Below are 13 crystals of space group P6/mmm. Their density of states near the Fermi level and minimum optical phonon frequency come from calculations with r2SCAN in GPAW.

| crystal | DOS within 0.2 eV of the Fermi level (states/eV per atom) | min. optical phonon at Γ (cm⁻¹) |
|---|---|---|
| HfTiB4 | 0.12 | 223 |
| Li2Pd | 0.23 | -112 |
| LiAu2 | 0.25 | -32 |
| LiZn2 | 0.25 | -25 |
| NbAu2 | 0.31 | 52 |
| NaHg2 | 0.33 | 28 |
| SrGa2 | 0.40 | 82 |
| BaGa5 | 0.42 | 60 |
| LaGa2 | 0.46 | 57 |
| BaSn5 | 0.49 | 30 |
| NbGa2 | 0.50 | 82 |
| CdCo | 0.60 | -32 |
| Nb | 0.94 | -163 |

The density of states near the Fermi level does not tell us much about the minimum optical phonon frequency in this table. There is no clear pattern. The minimum optical phonon frequency is highest for HfTiB4, at 223 cm⁻¹. It is lowest for Nb, at -163 cm⁻¹. Taking only the 3 crystals that contain lithium, the mean minimum optical phonon frequency is -56 cm⁻¹. Taking all the others, it is 42 cm⁻¹.

Any negative frequency in the table is really an imaginary one. It means that this form of the structure is not stable.